### Crystals of space group P3m1 that contain nitrogen: calculated shear modulus, minimum optical phonon frequency, longitudinal speed of sound and lattice parameter a

The table below lists the shear modulus, minimum optical phonon frequency, longitudinal speed of sound and lattice parameter a of 11 crystals of space group P3m1 that contain nitrogen. All values were calculated with PET-MAD-S 1.6 in UPET 0.3.1.

| crystal | shear modulus (GPa) | min. optical phonon at Γ (cm⁻¹) | longitudinal speed of sound (km/s) | a (Å) |
|---|---|---|---|---|
| B3P2N | 146.6 | 211.1 | 11.420 | 3.028 |
| HfTiCN | 140.7 | 191.4 | 6.648 | 3.078 |
| MgZrN2 | 72.2 | 153.2 | 7.450 | 3.285 |
| TiNb2MoN4 | 181.8 | 129.8 | 8.002 | 2.905 |
| HfTiNbN3 | 126.6 | 110.4 | 6.522 | 3.125 |
| YScGaN3 | 83.8 | 90.2 | 7.181 | 3.237 |
| Ta2Nb3VN6 | 218.1 | 79.2 | 7.540 | 2.920 |
| AlInSbN | 30.7 | 75.0 | 4.586 | 3.913 |
| HgSnPN | 25.6 | 45.1 | 3.823 | 3.877 |
| Al2In4As3N3 | 30.6 | 30.4 | 4.835 | 3.786 |
| In6SbAs3N2 | 24.8 | 26.6 | 4.047 | 4.064 |

Looking down the table, one sees that the shear modulus mostly runs opposite to the lattice parameter a: crystals with a larger lattice parameter a usually have a lower shear modulus. Ta2Nb3VN6 is an exception to this trend: its lattice parameter a is larger than that of TiNb2MoN4 (2.920 Å against 2.905 Å), yet its shear modulus is higher (218.1 GPa against 181.8 GPa).

For the 3 crystals that contain niobium, the mean shear modulus comes to 175.5 GPa. The other crystals give a mean of 69.4 GPa. At the two ends of the range in shear modulus are Ta2Nb3VN6, with 218.1 GPa, and In6SbAs3N2, with 24.8 GPa.